## Crystals of two elements: volume per atom and density

For 10 crystals of two elements, the volume per atom and density given below were calculated with PBE, using VASP.

```
crystal   structure  volume per atom (Å³)  density (g/cm³)
BF             Cmme                  10.3              2.4
P5C          P6/mmm                  12.8              3.6
RhIr2         P-3m1                  14.5             18.6
Pd3Pt         Fm-3m                  15.5             13.8
Mg2C           Pmmm                  15.6              2.2
Al2Pt          R-3m                  17.5              7.9
MgAu      CsCl type                  18.0             10.2
Sc2I         I4/mmm                  26.7              4.5
Tl2As        I4/mmm                  28.8              9.3
CsCl3    Cu3Au type                  31.5              3.1
```

The volume per atom is largest for CsCl3, at 31.5 Å³, and smallest for BF, at 10.3 Å³. Among the crystals listed, the volume per atom gives no clear indication of the density. A crystal's density follows from two quantities, the mean atomic mass and the volume per atom, as their ratio. Taking the mass in u and the volume in Å³, a factor of 1.6605 yields g/cm³. The volume per atom of Pd3Pt (15.5 Å³) is close to that of Mg2C (15.6 Å³). Their density, however, differs clearly, at 13.8 g/cm³ and 2.2 g/cm³.